Listed below are 14 crystals of space group P3 that contain oxygen together with their maximum zone-centre phonon frequency without LO shift and lattice parameter a. All values were calculated with MACE-MPA-0 using MACE.

| crystal | max. phonon at Γ, no LO shift (cm⁻¹) | a (Å) |
|---|---|---|
| Na6S5O | 669 | 7.57 |
| K4NbSbO6 | 753 | 6.15 |
| K4VSbO6 | 805 | 6.10 |
| Ba2Al3FeO8 | 907 | 5.33 |
| Ba2Al3InO8 | 926 | 5.39 |
| Ba2ScAl3O8 | 931 | 5.39 |
| Li2MgPbAsPO8 | 977 | 5.16 |
| HfSi2PbO8 | 1011 | 5.51 |
| WSi2GeO8 | 1056 | 5.17 |
| SiGe2SnO8 | 1064 | 5.31 |
| Si2GePbO8 | 1089 | 5.28 |
| HfSi2GeO8 | 1098 | 5.28 |
| Na2PClO8 | 1098 | 5.83 |
| HfSi2CO8 | 1215 | 4.87 |

When the crystals are compared by lattice parameter a, those with the larger values are mostly found to have a lower maximum zone-centre phonon frequency without LO shift. This does not hold for every pair. Na2PClO8 has a larger lattice parameter a than Li2MgPbAsPO8 (5.83 Å against 5.16 Å), but a higher maximum zone-centre phonon frequency without LO shift (1098 cm⁻¹ against 977 cm⁻¹). The highest maximum zone-centre phonon frequency without LO shift in the table is found for HfSi2CO8 (1215 cm⁻¹), the lowest for Na6S5O (669 cm⁻¹). A mean maximum zone-centre phonon frequency without LO shift of 1089 cm⁻¹ is found for the 6 crystals that contain silicon, compared with 883 cm⁻¹ for the rest.